A comparison of basal-plane product of resistivity and mean free path and volume per atom across crystals of three elements

The basal-plane product of resistivity and mean free path and volume per atom of 20 crystals of three elements are given in the table below. None of these values is measured: each was calculated with PBEsol in Quantum ESPRESSO.

| crystal | basal-plane product of resistivity and mean free path (×10⁻¹⁶ Ω m²) | volume per atom (Å³) |
|---|---|---|
| VWN (P4/nmm) | 5.8 | 10.881 |
| CuAuPd2 (P3m1) | 7.2 | 14.515 |
| Al2CoCu (P4/mmm) | 7.8 | 12.003 |
| NbWMo (I4mm) | 8.2 | 16.063 |
| TiNb2Al (P4/mmm) | 8.9 | 16.644 |
| TiAgIr2 (P4/mmm) | 8.9 | 14.628 |
| Al3Cu2Ag (P4/mmm) | 9.0 | 14.053 |
| ZrTaC2 (P4/mmm) | 10.1 | 11.719 |
| CdIrSi3 (I4mm) | 10.4 | 16.204 |
| Zr2TiIn (P4/mmm) | 10.6 | 20.622 |
| TiAl2Ru3 (P-3m1) | 10.6 | 13.489 |
| ZrNbC (R3m) | 12.4 | 15.198 |
| Ti2AlN (R3m) | 12.8 | 12.870 |
| InCd2N (R-3m) | 13.0 | 18.167 |
| Ti2GaN (R3m) | 13.4 | 12.664 |
| Ti2InN (R3m) | 15.2 | 14.010 |
| TiVAs (P4/nmm) | 17.7 | 15.404 |
| TiRuGe (P4/nmm) | 19.3 | 15.723 |
| TiMoN2 (R3m) | 24.2 | 11.744 |
| WSiGe (I4mm) | 48.7 | 14.105 |

No clear trend links the volume per atom to the basal-plane product of resistivity and mean free path in this set of results. Averaged over the 3 crystals that contain tungsten, the basal-plane product of resistivity and mean free path is 20.9 ×10⁻¹⁶ Ω m², compared with 12.4 ×10⁻¹⁶ Ω m² for the rest.